Calculated density and formation energy of crystals of space group R-3m

Each row gives one of 12 crystals of space group R-3m. The columns hold the density and formation energy, as calculated with r2SCAN in VASP.

```json
[
  {"crystal": "Ti2Nb3N5", "density (g/cm³)": 7.20, "formation energy (eV/atom)": -1.496},
  {"crystal": "Y6AlGaC2", "density (g/cm³)": 4.70, "formation energy (eV/atom)": -0.622},
  {"crystal": "SnPb4Se3S2", "density (g/cm³)": 7.43, "formation energy (eV/atom)": -0.621},
  {"crystal": "HfNi3", "density (g/cm³)": 11.76, "formation energy (eV/atom)": -0.524},
  {"crystal": "K4ZnP2", "density (g/cm³)": 1.97, "formation energy (eV/atom)": -0.522},
  {"crystal": "BP", "density (g/cm³)": 2.97, "formation energy (eV/atom)": -0.387},
  {"crystal": "TiPtN2", "density (g/cm³)": 10.68, "formation energy (eV/atom)": -0.206},
  {"crystal": "NaHg", "density (g/cm³)": 7.04, "formation energy (eV/atom)": -0.175},
  {"crystal": "IrMo", "density (g/cm³)": 16.09, "formation energy (eV/atom)": -0.115},
  {"crystal": "Cu2SbBr", "density (g/cm³)": 7.01, "formation energy (eV/atom)": -0.058},
  {"crystal": "AlAg", "density (g/cm³)": 6.83, "formation energy (eV/atom)": -0.020},
  {"crystal": "TaNb", "density (g/cm³)": 12.27, "formation energy (eV/atom)": 0.102}
]
```

TaNb has the highest formation energy in the table, at 0.102 eV/atom. Ti2Nb3N5 has the lowest, at -1.496 eV/atom. Knowing the density of a crystal in this table says little about its formation energy.